**Table of net spin moment per atom, formation energy and volume per atom for crystals of space group P4/mmm that contain platinum**

Calculations with PBEsol in Quantum ESPRESSO were carried out for 9 crystals of space group P4/mmm that contain platinum, and the resulting net spin moment per atom, formation energy and volume per atom are collected in the table. No calculation is needed for the mean atomic mass, which is fixed by the formula of each crystal.

\begin{tabular}{lrrrr}
\hline
crystal & net moment per atom (μB) & formation energy (eV/atom) & volume per atom (Å³) & mean atomic mass (u) \\
\hline
CoPtW6 & 0.015 & 0.12 & 14.855 & 170 \\
Co2Ni5Pt & 0.919 & -0.01 & 11.050 & 76 \\
Fe4Ni2PdPt & 1.642 & -0.10 & 12.098 & 80 \\
Mn2Ni5Pt & 1.182 & -0.14 & 11.458 & 75 \\
MnFeNi5Pt & 1.228 & -0.15 & 11.394 & 75 \\
Fe6CoPt5 & 1.668 & -0.17 & 12.982 & 114 \\
Fe2CoPt5 & 1.256 & -0.18 & 13.787 & 143 \\
MnFePt2 & 1.688 & -0.21 & 13.626 & 125 \\
Mn2Pd5Pt & 1.064 & -0.22 & 14.321 & 105 \\
\hline
\end{tabular}

Of all entries, CoPtW6 has the largest volume per atom, at 14.855 Å³, while Co2Ni5Pt has the smallest volume per atom, at 11.050 Å³. On the whole, mean atomic mass increases along with volume per atom: where the volume per atom is larger, the mean atomic mass is usually higher too. Exceptions exist, such as Mn2Pd5Pt compared with MnFePt2. The volume per atom of Mn2Pd5Pt (14.321 Å³) is larger than that of MnFePt2 (13.626 Å³), but its mean atomic mass (105 u) is lower than 125 u.